The density of states near the Fermi level and mean nearest-neighbour distance given here for 8 crystals that contain titanium are calculated values (PBEsol, Quantum ESPRESSO).

```
crystal                    DOS within 0.2 eV of the Fermi level (states/eV per atom)  mean nearest-neighbour distance (Å)
CdTiO3 (cubic perovskite)                                                       0.02                               2.0784
Zr2HfTi2N5 (R-3m)                                                               0.37                               2.1875
Ti3V2CN4 (R3m)                                                                  0.48                               2.0696
TiCoSi4 (Amm2)                                                                  0.56                               2.4252
Ti2Fe (I4/mcm)                                                                  1.14                               2.4882
TiAl (CsCl type)                                                                1.17                               2.7327
TiTaMo (I4mm)                                                                   1.40                               2.7095
TiTa (R-3m)                                                                     1.51                               2.9101
```

The largest mean nearest-neighbour distance in the table is found for TiTa, with 2.9101 Å. The smallest mean nearest-neighbour distance is that of Ti3V2CN4, with 2.0696 Å. In general, the density of states near the Fermi level is higher where the mean nearest-neighbour distance is larger. One deviation concerns CdTiO3 and Ti3V2CN4: with 2.0784 Å against 2.0696 Å, CdTiO3 has the larger mean nearest-neighbour distance, yet its density of states near the Fermi level, 0.02 states/eV per atom, is lower than the 0.48 states/eV per atom of Ti3V2CN4.